For 13 films that contain indium I ran PBE calculations in VASP. The table gives the resulting ionisation energy, surface energy and electron affinity.

| crystal | crystal structure | film | ionisation energy (eV) | surface energy (J/m²) | electron affinity (eV) |
|---|---|---|---|---|---|
| YSc2InN4(100) | I-4m2 | 11.7 Å | 3.72 | 0.91 | 2.856 |
| YSc2In2N5(110) | I4mm | 9.4 Å | 3.81 | 0.81 | 3.453 |
| YScIn2N4(010) | C2/m | 6.7 Å | 4.07 | 1.75 | 3.779 |
| ScInN2(110) | P4/mmm | 9.2 Å | 3.87 | 0.85 | 3.840 |
| GaIn2Sb2As(010) | Cm | 9.0 Å | 4.70 | 0.39 | 3.909 |
| Ga4InAs2P3(11-20) | R3m | 8.0 Å | 5.16 | 0.53 | 3.929 |
| Al3In2Sb4As(11-20) | R3m | 8.9 Å | 4.83 | 0.39 | 3.959 |
| In3SbP2(010) | Imm2 | 13.1 Å | 4.60 | 0.57 | 4.210 |
| In2SbP(11-20) | P3m1 | 6.7 Å | 5.01 | 0.35 | 4.272 |
| GaInSbAs(010) | Pmm2 | 15.4 Å | 4.41 | 0.39 | 4.331 |
| In2SbAs(11-20) | R3m | 6.8 Å | 4.75 | 0.39 | 4.357 |
| AlIn4Sb3N2(11-20) | R3m | 6.2 Å | 4.56 | 0.26 | 4.523 |
| Ga3In2P5(010) | Cm | 6.0 Å | 5.31 | 0.69 | 4.723 |

YScIn2N4(010) has the highest surface energy in the table, 1.75 J/m². AlIn4Sb3N2(11-20) has the lowest, 0.26 J/m². The electron affinity and the surface energy tend to move in opposite directions here. One exception: Ga3In2P5(010) has a larger electron affinity than GaIn2Sb2As(010), 4.723 eV against 3.909 eV, but its surface energy is higher, 0.69 J/m² against 0.39 J/m². For YScIn2N4(010) and ScInN2(110) the electron affinity is almost equal (3.779 eV, 3.840 eV). Their surface energies differ clearly, 1.75 J/m² and 0.85 J/m².